Crystals that contain nitrogen: Young's modulus, longitudinal speed of sound, bulk modulus and maximum zone-centre phonon frequency without LO shift

What follows is a table of Young's modulus, longitudinal speed of sound, bulk modulus and maximum zone-centre phonon frequency without LO shift for 14 crystals that contain nitrogen, all of it calculated with SevenNet-l3i5 in SevenNet 0.13.0.

```
crystal             Young's modulus (GPa)  longitudinal speed of sound (km/s)  bulk modulus (GPa)  max. phonon at Γ, no LO shift (cm⁻¹)
InCu2N (R-3m)                          40                                 3.9               98.53                                   297
Al3GaIn2As3N3 (Cm)                     69                                 4.9               81.81                                   562
VW2N3 (R32)                           325                                 6.2              330.41                                   509
HfMoCN (P4/mmm)                       285                                 6.2              279.71                                   493
TiTaNbN3 (I4mm)                       218                                 6.6              308.00                                   534
ZrHfTiN3 (I4mm)                       318                                 6.9              250.87                                   586
ZrMoN2 (P-3m1)                        241                                 7.6              333.81                                   408
Zr2NbCN2 (I4mm)                       318                                 7.6              255.50                                   567
CrMoN2 (Cm)                           355                                 7.8              297.74                                   699
TiNbN2 (Pmm2)                         364                                 8.1              239.07                                   509
Ti2NbCN2 (I4mm)                       377                                 8.7              264.71                                   692
Si4GeSnN8 (P1)                        266                                 8.9              214.35                                   951
Si3Ge3N8 (R3)                         299                                 9.0              211.75                                   891
Ti2VCN2 (I4mm)                        363                                 9.1              262.34                                   687
```

Si4GeSnN8 has the highest maximum zone-centre phonon frequency without LO shift here (951 cm⁻¹), while InCu2N sits at the other end with 297 cm⁻¹. I see a general tendency for the longitudinal speed of sound to be higher when the maximum zone-centre phonon frequency without LO shift is higher. It is a tendency, not a law.

The rule does not hold for Al3GaIn2As3N3 compared with ZrMoN2. Its maximum zone-centre phonon frequency without LO shift is higher (562 cm⁻¹ versus 408 cm⁻¹), but its longitudinal speed of sound is lower (4.9 km/s versus 7.6 km/s). With a maximum zone-centre phonon frequency without LO shift of 562 cm⁻¹ for Al3GaIn2As3N3 and 567 cm⁻¹ for Zr2NbCN2, the two are nearly alike in that respect. Their longitudinal speeds of sound, 4.9 km/s and 7.6 km/s, are not. Keep in mind that calculations of this sort leave open whether all of these crystals can be made, and some exist only on paper.